### Computed c-axis thermal expansion coefficient at 300 K and bulk modulus for crystals of two elements

Calculated c-axis thermal expansion coefficient at 300 K and bulk modulus (method PBEsol, code VASP) are tabulated for 7 crystals of two elements.

| crystal | structure | c-axis thermal expansion coefficient at 300 K (×10⁻⁶/K) | bulk modulus (GPa) |
|---|---|---|---|
| SiGe3 | P-4m2 | 5 | 74.3 |
| CaSi2 | R-3m | 13 | 65.8 |
| AlCl3 | R-3c | 16 | 41.8 |
| CaPt5 | P6/mmm | 9 | 193.2 |
| TaGa3 | I4/mmm | 12 | 142.2 |
| Si3C | P3m1 | 9 | 108.2 |
| Li3Ga2 | R-3m | 31 | 41.5 |

Where the c-axis thermal expansion coefficient at 300 K is larger, the bulk modulus is usually lower. Compare TaGa3 and SiGe3: c-axis thermal expansion coefficient at 300 K 12 ×10⁻⁶/K and 5 ×10⁻⁶/K, bulk modulus 142.2 GPa and 74.3 GPa. Despite the larger c-axis thermal expansion coefficient at 300 K, TaGa3 has the higher bulk modulus. Of all entries, the bulk modulus is highest for CaPt5, at 193.2 GPa, and lowest for Li3Ga2, at 41.5 GPa.